## Crystals of space group P3m1 that contain phosphorus: shear modulus, volume per atom and elastic constant C33

Using the unnamed code at the PBE level, the shear modulus, volume per atom and elastic constant C33 were obtained for 14 crystals of space group P3m1 that contain phosphorus. They are listed below.

```
crystal     shear modulus (GPa)  volume per atom (Å³)  C33 (GPa)
Al3As2P                      42                  22.6     144.60
Ga3AsP2                      48                  21.8     151.48
InBP2                        43                  18.4     245.82
In4SbP3                      24                  28.8     103.95
Al2SbP                       35                  25.2     132.41
GaBP2                        79                  16.0     291.60
Mg4SiSn3P8                   22                  24.7      98.15
GaIn2Sb2P                    24                  30.9      90.38
ScAlP2                       18                  23.5     104.07
In3AsP2                      28                  27.5     104.22
Ga3As2P                      44                  22.7     140.96
AlGa2AsP2                    46                  21.8     151.16
AlBP2                        71                  16.1     290.47
YAlP2                         8                  25.9     104.07
```

Crystals with a higher elastic constant C33 mostly have a smaller volume per atom. In3AsP2 and Mg4SiSn3P8 go against this: In3AsP2 has the higher elastic constant C33 (104.22 GPa against 98.15 GPa), yet its volume per atom is larger (27.5 Å³ against 24.7 Å³). The extremes of elastic constant C33 are GaBP2 with 291.60 GPa and GaIn2Sb2P with 90.38 GPa.